The table lists the mean nearest-neighbour distance and formation energy of 11 crystals of space group Pm, calculated with PET-MAD-S 1.6+D3(BJ) in UPET 0.3.1.

| crystal | mean nearest-neighbour distance (Å) | formation energy (eV/atom) |
|---|---|---|
| YSc4AlN6 | 2.1698 | -2.0293 |
| Y3AlGa3InN8 | 2.0048 | -1.0335 |
| HfSi3Ge2N8 | 1.7662 | -0.9457 |
| Zn4Se3S | 2.3850 | -0.8965 |
| Bi4S4Br3Cl | 2.7344 | -0.8213 |
| Al8Te3Se3S2 | 2.4415 | -0.6991 |
| Ga8Te3Se3S2 | 2.4497 | -0.6029 |
| In8Te3Se3S2 | 2.6427 | -0.5972 |
| Ga10SbAsP8 | 2.3603 | -0.4539 |
| GaInTe2 | 2.6421 | -0.4399 |
| Bi4Sb4Te5Se6S | 2.9237 | -0.3251 |

Of all entries, the formation energy of Bi4Sb4Te5Se6S was highest (-0.3251 eV/atom), and that of YSc4AlN6 was lowest (-2.0293 eV/atom). A higher formation energy generally went together with a larger mean nearest-neighbour distance. One exception was Ga10SbAsP8: its formation energy was higher than that of Bi4S4Br3Cl (-0.4539 eV/atom against -0.8213 eV/atom), yet its mean nearest-neighbour distance was smaller (2.3603 Å against 2.7344 Å). HfSi3Ge2N8 and YSc4AlN6 formed a further exception: HfSi3Ge2N8 had the higher formation energy of the two (-0.9457 eV/atom against -2.0293 eV/atom), yet its mean nearest-neighbour distance of 1.7662 Å was smaller than the 2.1698 Å of YSc4AlN6. Averaged over the 3 crystals that contain nitrogen, the formation energy was -1.3362 eV/atom. For the remaining crystals the mean was -0.6045 eV/atom. For Al8Te3Se3S2 -0.6991 eV/atom, Ga8Te3Se3S2 -0.6029 eV/atom, In8Te3Se3S2 -0.5972 eV/atom, in which one element moved down its group, the formation energy went up at every step.

It was not shown by calculations of this kind that all of these crystals can be made, and some exist only on paper.